Listed below are the maximum gap near the Fermi level and defect formation energy of 9 point defects in crystals that contain germanium, as calculated with PBE in CP2K.

| crystal | crystal structure | defect | max. gap near the Fermi level (eV) | defect formation energy (eV) |
|---|---|---|---|---|
| Si3Ge4Sn | Pmm2 | Sn-on-Ge antisite (next to 4 Si), cell of 32 atoms | 0.23 | 0.34 |
| GeBi2Te4 | – | Te vacancy (3-fold site), sheet, cell of 27 atoms | 0.51 | 1.46 |
| GeSe2 | – | Se-on-Ge antisite, sheet, cell of 36 atoms | 0.52 | 1.43 |
| SiGe | zinc blende | Si-on-Ge antisite, cell of 54 atoms | 0.67 | -0.14 |
| Si2GeN4 | Pm | N vacancy (site 5 of 8), cell of 27 atoms | 1.19 | 5.18 |
| Si3Ge3N8 | P-6 | Ge interstitial, cell of 29 atoms | 2.70 | 5.28 |
| SiGeO4 | Cmmm | O vacancy (next to 1 Ge and 2 Si), cell of 23 atoms | 2.99 | 4.24 |
| HfGeO4 | I4_1/a | Ge vacancy, cell of 23 atoms | 3.17 | 10.09 |
| Si2GeO6 | C2 | O interstitial, cell of 37 atoms | 3.76 | 1.88 |

A larger maximum gap near the Fermi level usually goes with a higher defect formation energy in this table, with some exceptions. Not every pair follows this. The O interstitial in Si2GeO6 has a larger maximum gap near the Fermi level than the Ge interstitial in Si3Ge3N8, 3.76 eV against 2.70 eV, yet its defect formation energy is lower: 1.88 eV against 5.28 eV. The defects are neutral, and their energies are for atoms exchanged with the pure elements.